## Table of distance to the site's neighbours and change in volume per atom for point defects in crystals that contain magnesium

The table lists 14 point defects in crystals that contain magnesium with their distance to the site's neighbours and change in volume per atom. All values were calculated with PET-OMat-S in UPET.

| crystal | crystal structure | defect | mean distance to neighbours (Å) | change in volume (%) |
|---|---|---|---|---|
| MgNi4O8 | R-3m | 12.5% N | 1.8926 | 0.0 |
| Mg2SiO4 | Cmc2_1 | Ga-doped, cell of 42 atoms | 2.0072 | 2.5 |
| MgZn4Cd3O8 | P3m1 | 25% Ni | 2.0215 | −0.3 |
| Mg3Zn2O5 | C2/m | Li-doped, cell of 30 atoms | 2.1798 | −0.6 |
| MgAl2C2 | P-3m1 | 8.33% P | 2.3821 | 5.3 |
| Mg4TeSeS2 | P3m1 | 12.5% As, −2% biaxial strain in the (0001) plane | 2.5372 | 0.6 |
| MgHgTeSe | P3m1 | 25% Al | 2.6262 | 0.0 |
| MgZn4BeSe6 | P3m1 | In-doped, cell of 36 atoms | 2.6461 | 1.9 |
| MgSe | rock salt | As-doped, cell of 54 atoms | 2.6526 | 0.5 |
| Mg2SeS | P3m1 | Sb-doped, cell of 36 atoms | 2.7126 | 1.8 |
| MgGeP2 | I-42d | Sb-doped, cell of 32 atoms | 2.7219 | 1.7 |
| Mg2Zn3S5 | R3m | 20% Br | 2.8137 | 9.1 |
| Mg4CdS5 | R3m | 20% I | 3.0441 | 10.9 |
| Mg3Bi | Cu3Au type | 25% Cd | 3.1804 | −3.2 |

The distance to the site's neighbours ranges from 1.8926 Å for MgNi4O8 with 12.5% N to 3.1804 Å for Mg3Bi with 25% Cd. Knowing the distance to the site's neighbours of a crystal here does not tell us much about its change in volume per atom.